**Results for crystals of space group Pmm2: mean nearest-neighbour distance and shear modulus**

The 16 crystals of space group Pmm2 in the table below were calculated with PET-MAD-S 1.6 in UPET, and for each we give the mean nearest-neighbour distance and shear modulus.

| crystal | mean nearest-neighbour distance (Å) | shear modulus (GPa) |
|---|---|---|
| LaGaPt2Ge | 2.6813 | 21.1 |
| Zn3CdTe3S | 2.5423 | 22.2 |
| GaAg6Sn | 2.8858 | 22.8 |
| InCuAg5Sn | 2.8796 | 24.0 |
| GaInBiAs | 2.6172 | 24.3 |
| AlInBiAs | 2.6148 | 25.0 |
| Al5InSb6 | 2.6834 | 25.0 |
| Ga2In2Sb3As | 2.6300 | 25.4 |
| AlInSbAs | 2.5854 | 26.1 |
| Al2SbAs | 2.5313 | 33.4 |
| Al3InSbP3 | 2.4517 | 35.6 |
| LaPt2SiGe | 2.6423 | 38.6 |
| Al4SbAsP2 | 2.4410 | 38.9 |
| AlGaInAsP2 | 2.4137 | 38.9 |
| Sn5C3 | 2.2826 | 45.7 |
| AlAuPt10AsP | 2.5280 | 60.6 |

As a rule, though not a strict one, the mean nearest-neighbour distance decreases as the shear modulus increases. Compare LaPt2SiGe and Zn3CdTe3S. LaPt2SiGe has the higher shear modulus, 38.6 GPa against 22.2 GPa, yet the mean nearest-neighbour distance of LaPt2SiGe, at 2.6423 Å, is larger than the 2.5423 Å of Zn3CdTe3S. AlAuPt10AsP and AlGaInAsP2 form a further exception. At 60.6 GPa, AlAuPt10AsP has a higher shear modulus than AlGaInAsP2, which reaches 38.9 GPa. Its mean nearest-neighbour distance, however, is larger than that of AlGaInAsP2, with 2.5280 Å against 2.4137 Å. Of all the entries, GaAg6Sn reaches the largest mean nearest-neighbour distance (2.8858 Å), while Sn5C3 has the smallest mean nearest-neighbour distance (2.2826 Å).